Table of electron affinity, ionisation energy, surface energy and band gap for films that contain tin

For 10 films that contain tin, the electron affinity, ionisation energy, surface energy and band gap were calculated at the r2SCAN level using GPAW. The results are collected in the following table.

```
crystal        crystal structure    film  electron affinity (eV)  ionisation energy (eV)  surface energy (J/m²)  band gap (eV)
SnSiO4(010)                 Cmmm   9.7 Å                    5.23                    7.25                  1.502           2.02
GeSnN2(010)                 Ima2   3.8 Å                    3.95                    5.15                  1.192           1.21
Ca2GeSn(010)                Amm2   4.6 Å                    2.68                    2.87                  0.798           0.19
CdSnAs2(110)               I-42d   4.3 Å                    4.18                    5.49                  0.482           1.31
SnS2(001)                  Fd-3m   7.9 Å                    4.86                    6.21                  0.387           1.35
PbSnS2(010)                 Amm2  10.3 Å                    3.82                    5.00                  0.371           1.18
Sn3TeSe2(100)               Immm   8.7 Å                    3.87                    4.48                  0.152           0.61
Cs2SnCl6(110)              Fm-3m  14.6 Å                    4.31                    7.49                  0.117           3.18
SnSe(001)              rock salt  12.0 Å                    3.42                    4.32                  0.098           0.90
Cs2SnBr6(111)              Fm-3m   6.2 Å                    4.34                    6.59                  0.079           2.26
```

- Reading down the electron affinity column, the largest value is that of SnSiO4(010), 5.23 eV, and the smallest value is that of Ca2GeSn(010), 2.68 eV.
- Crystals with a higher ionisation energy tend to have a larger electron affinity as well.
- Compare Cs2SnCl6(110) and SnS2(001): the ionisation energy is 7.49 eV for Cs2SnCl6(110) and 6.21 eV for SnS2(001), so Cs2SnCl6(110) has the higher ionisation energy. Its electron affinity, however, is smaller: 4.31 eV against 4.86 eV.